### Calculated maximum zone-centre phonon frequency without LO shift, volume per atom and bulk modulus of crystals of space group C2 that contain oxygen

The table below gives the maximum zone-centre phonon frequency without LO shift, volume per atom and bulk modulus of 7 crystals of space group C2 that contain oxygen. I calculated all values with rigid-ion Morse in LAMMPS 22 Jul 2025. Not all of these crystals are necessarily possible to make, and calculations of this kind do not settle the question. Some exist only on paper.

| crystal | max. phonon at Γ, no LO shift (cm⁻¹) | volume per atom (Å³) | bulk modulus (GPa) |
|---|---|---|---|
| ZnSi2GeO7 | 978.06 | 10.415 | 179.28 |
| Zr6SiGeO16 | 932.33 | 11.165 | 245.95 |
| CaZn2O3 | 611.09 | 13.467 | 116.25 |
| ZrTiGe4O12 | 1035.51 | 13.519 | 111.48 |
| ZrSi2GeO8 | 1051.20 | 16.114 | 3.31 |
| Si3SnO8 | 1057.08 | 14.773 | 9.97 |
| ZnSi2SnO7 | 1003.67 | 11.466 | 159.15 |

At 1057.08 cm⁻¹, the maximum zone-centre phonon frequency without LO shift of Si3SnO8 is the highest in the set. The lowest maximum zone-centre phonon frequency without LO shift belongs to CaZn2O3, with 611.09 cm⁻¹. Crystals with a higher bulk modulus mostly have a lower maximum zone-centre phonon frequency without LO shift. Compared with CaZn2O3, ZnSi2GeO7 has a higher bulk modulus, 179.28 GPa against 116.25 GPa. Its maximum zone-centre phonon frequency without LO shift, however, is higher: 978.06 cm⁻¹ for ZnSi2GeO7 and 611.09 cm⁻¹ for CaZn2O3. Crystals that contain zinc, of which there are 3, average 864.27 cm⁻¹ in maximum zone-centre phonon frequency without LO shift, while the others average 1019.03 cm⁻¹.